## Calculated maximum atomic spin moment and maximum gap near the Fermi level of point defects in crystals that contain indium

For 11 point defects in crystals that contain indium, we calculated the maximum atomic spin moment and maximum gap near the Fermi level with HSE06, using the unnamed code, and collect the results in the following table. We did not relax the structures again. They had already been relaxed with PBE.

| crystal | crystal structure | defect | max. spin moment of an atom (μB) | max. gap near the Fermi level (eV) |
|---|---|---|---|---|
| Al2GaInO6 | Cm | Al vacancy (6-fold site), cell of 29 atoms | 0.7 | 2.185 |
| ScGaIn2O6 | R3 | Sc vacancy, cell of 39 atoms | 0.6 | 1.534 |
| Y2AlGa2InN6 | P1 | Y vacancy (site 1 of 2), cell of 35 atoms | 0.6 | 0.974 |
| ScInCdO4 | R3m | In vacancy, cell of 27 atoms | 0.6 | 1.323 |
| YSc2Al2InN6 | P1 | Sc vacancy (site 2 of 2), cell of 35 atoms | 0.6 | 1.446 |
| Y3InN4 | R-3m | In vacancy, +1.2% biaxial strain in the (0001) plane, cell of 31 atoms | 0.3 | 1.520 |
| GaInCu2O4 | P-6m2 | N-doped, cell of 48 atoms | 0.3 | 0.376 |
| NaSrIn3P4 | P-43m | Pt-doped, cell of 36 atoms | 0.2 | 0.651 |
| ScAlIn2N4 | P-42m | 25% Cd | 0.2 | 1.276 |
| Sc3In2N5 | C2/m | Pb-doped, cell of 30 atoms | 0.2 | 0.993 |
| AlGaIn2O6 | P-6m2 | Zn-doped, cell of 30 atoms | 0.1 | 2.889 |

Among the crystals in the table, Zn-doped AlGaIn2O6 has the largest maximum gap near the Fermi level (2.889 eV) and N-doped GaInCu2O4 has the smallest maximum gap near the Fermi level (0.376 eV). We find no clear connection between the maximum gap near the Fermi level and the maximum atomic spin moment for these crystals.